**Computed volume per atom and basal-plane phonon-limited resistivity at 300 K for crystals that contain yttrium**

Calculated values of volume per atom and basal-plane phonon-limited resistivity at 300 K for 15 crystals that contain yttrium are collected in the table. The calculations used r2SCAN in the unnamed plane-wave code.

| crystal | volume per atom (Å³) | basal-plane phonon-limited resistivity at 300 K (μΩ cm) |
|---|---|---|
| YCu5 (P6/mmm) | 14.54 | 12 |
| YZrN2 (R-3m) | 13.15 | 14 |
| YHfN2 (R-3m) | 12.88 | 13 |
| Y3Zn2Au (P4/mmm) | 22.74 | 40 |
| Y3Mg2Zn (P-3m1) | 25.88 | 51 |
| Y3Mg2In (P-3m1) | 27.04 | 45 |
| YAl2Si2 (P-3m1) | 20.02 | 11 |
| YB2 (P6/mmm) | 12.14 | 14 |
| Y2C (R-3m) | 23.16 | 46 |
| Lu2Y2O (P4/mmm) | 23.44 | 81 |
| YAu2 (I4/mmm) | 20.87 | 12 |
| Y6O (P-31m) | 27.88 | 145 |
| YPt6B2 (P6/mmm) | 16.34 | 9 |
| Y3Mg2Sn (P-3m1) | 26.76 | 58 |
| Y3Zn2Pd (P4/mmm) | 22.16 | 30 |

A tendency is clear: where the volume per atom is larger, the basal-plane phonon-limited resistivity at 300 K is mostly higher too. Against the trend, the basal-plane phonon-limited resistivity at 300 K of YAl2Si2 (11 μΩ cm) is lower than that of YB2 (14 μΩ cm), even though the volume per atom of YAl2Si2 is larger, 20.02 Å³ against 12.14 Å³. Of the crystals in the table, Y6O has the highest basal-plane phonon-limited resistivity at 300 K, 145 μΩ cm, and YPt6B2 the lowest basal-plane phonon-limited resistivity at 300 K, 9 μΩ cm.